## On the density of states near the Fermi level and work function of films with (110) faces

The table lists the density of states near the Fermi level and work function of 14 films with (110) faces, calculated with WC in SIESTA. The geometries come from an earlier relaxation with PBEsol.

```
crystal             crystal structure                     film  DOS within 0.2 eV of the Fermi level (states/eV per atom)  work function (eV)
Fe2PdPt(110)                     Pmmm                    6.5 Å                                                        0.8               4.862
Fe5Co4Ni(110)                  P4/mmm                    4.0 Å                                                        0.8               4.573
NiPt(110)                      P4/mmm                    7.6 Å                                                        1.6               5.264
Hf2NiRu(110)                   P4/mmm                    4.5 Å                                                        0.6               3.582
BaGe5(110)                       Imma                    6.3 Å                                                        0.2               3.811
Ti4CN3(110)                    P4/mmm                    6.3 Å                                                        0.3               3.108
Ta2RuW(110)                    P4/mmm                    9.0 Å                                                        0.9               4.468
HfTi2N3(110)                   I4/mmm                    4.3 Å                                                        0.4               2.102
TiNbCu4(110)                     Amm2                    3.8 Å                                                        0.9               3.461
AlFeCo2(110)                  Heusler                    4.0 Å                                                        1.0               4.576
Ti7Ru14Si5Sn2(110)                  –  15 Å, Sn at the surface                                                        0.4               4.105
Ti2CuAu(110)                     P4mm                    4.5 Å                                                        1.2               4.139
YAlSi(110)                       Cmcm                   14.8 Å                                                        0.5               3.733
Hf2TiC2O(110)                  I4/mmm                    9.1 Å                                                        0.3               3.037
```

The largest work function in the table belongs to NiPt(110), the smallest work function to HfTi2N3(110). In most cases, where the work function is larger, the density of states near the Fermi level is higher too. Fe2PdPt(110) and Ti2CuAu(110) depart from this pattern. The work function is larger for Fe2PdPt(110) (4.862 eV) than for Ti2CuAu(110) (4.139 eV), yet the density of states near the Fermi level of Fe2PdPt(110), at 0.8 states/eV per atom, is lower than the 1.2 states/eV per atom found for Ti2CuAu(110). The mean work function is 2.907 eV for the 3 crystals that contain hafnium and 4.191 eV for the others.